### Computed volume per atom, density and density of states near the Fermi level of crystals of two elements

In VASP 6.6.1, we ran MS1 calculations on 12 crystals of two elements. The table holds the resulting volume per atom, density and density of states near the Fermi level. Unlike the other columns, the mean atomic mass comes straight from the formula and not from the calculations.

| crystal | volume per atom (Å³) | density (g/cm³) | mean atomic mass (u) | DOS within 0.2 eV of the Fermi level (states/eV per atom) |
|---|---|---|---|---|
| In2Se3 (C2/m) | 27.95 | 5.54 | 93 | 0.11 |
| TaC (rock salt) | 11.02 | 14.53 | 96 | 0.30 |
| AlPd (CsCl type) | 14.13 | 7.84 | 67 | 0.31 |
| CdPd (CsCl type) | 16.89 | 10.76 | 109 | 0.40 |
| Au2Pt (Immm) | 16.11 | 20.23 | 196 | 0.42 |
| CoPb (P6/mmm) | 18.00 | 12.28 | 133 | 0.50 |
| FeNi (P4/mmm) | 10.97 | 8.67 | 57 | 0.60 |
| IrMo (Pmma) | 14.51 | 16.49 | 144 | 0.65 |
| Hf3B2 (P4/mbm) | 14.30 | 12.94 | 111 | 0.83 |
| NiMo (Pmma) | 12.78 | 10.04 | 77 | 0.84 |
| CoNi (CsCl type) | 11.05 | 8.84 | 59 | 0.93 |
| Cu2Ru (Immm) | 12.16 | 10.38 | 76 | 1.03 |

- The largest volume per atom in the table belongs to In2Se3 and the smallest volume per atom to FeNi.
- Crystals with a larger volume per atom tend to have a higher mean atomic mass as well.
- One exception is In2Se3, whose volume per atom of 27.95 Å³ is larger than the 14.51 Å³ of IrMo, whilst its mean atomic mass, 93 u, is lower than 144 u.
- Among the crystals in the table, 3 contain nickel. Their mean volume per atom is 11.60 Å³, compared with 16.12 Å³ for all others.